For 10 crystals of space group Pbca, the density and mean nearest-neighbour distance were calculated at the PET-MAD-S 1.6 level in UPET. The results are tabulated below. No calculation was needed for the mean atomic mass, which followed from the formula.

```
crystal  density (g/cm³)  mean nearest-neighbour distance (Å)  mean atomic mass (u)
ZnBi                8.46                                 2.69                137.18
HfO2               10.07                                 2.10                 70.16
SiO2                4.14                                 1.75                 20.03
WO3                 7.00                                 1.79                 57.96
AuSn2               9.62                                 2.76                144.80
CdAs                6.51                                 2.54                 93.67
TiO2                4.12                                 1.88                 26.62
CoSbS               7.01                                 2.35                 70.92
ZnAs                6.00                                 2.44                 70.15
PdSe2               7.14                                 2.46                 88.12
```

- The upper end of the mean nearest-neighbour distance range was 2.76 Å, for AuSn2. The lower end was 1.75 Å, for SiO2.
- In most cases, the crystals with the larger mean nearest-neighbour distance also showed the higher mean atomic mass.
- Against the tendency, TiO2 shows a larger mean nearest-neighbour distance than WO3 (1.88 Å vs. 1.79 Å), while its mean atomic mass is lower (26.62 u vs. 57.96 u).